### Table of minimum direct gaps: crystals of space group I-42m

Using the unnamed code, the minimum direct gaps of 8 crystals of space group I-42m were calculated with HSE06. The results are set out in the table below. The calculations use structures that had previously been relaxed with r2SCAN. Unlike the other columns, the mean atomic mass was not calculated but taken from the formula.

```
crystal     minimum direct gap (eV)  mean atomic mass (u)
LaLuAl2O6                     5.371                  46.4
BaNa2SiS4                     3.974                  42.5
HfZnGa2N4                     3.908                  54.9
Be3HgO4                       3.356                  36.5
Ag3PS4                        2.459                  60.4
Zn2AlAgSe4                    2.216                  72.7
ZnGa2SnN4                     1.906                  47.4
InAgHg2Te4                    0.436                 141.8
```

By and large, the minimum direct gap falls as the mean atomic mass rises in this table, so that a higher mean atomic mass usually means a smaller minimum direct gap. Not every pair fits, however. For LaLuAl2O6 and Be3HgO4 the mean atomic mass is 46.4 u and 36.5 u, and the minimum direct gap is 5.371 eV and 3.356 eV, so the higher mean atomic mass here goes with the larger minimum direct gap. Looking down the column for minimum direct gap, we find the largest value for LaLuAl2O6 (5.371 eV) and the smallest for InAgHg2Te4 (0.436 eV). If we separate the 3 crystals that contain silver from the rest, we find a mean minimum direct gap of 1.704 eV for them and of 3.703 eV for the others.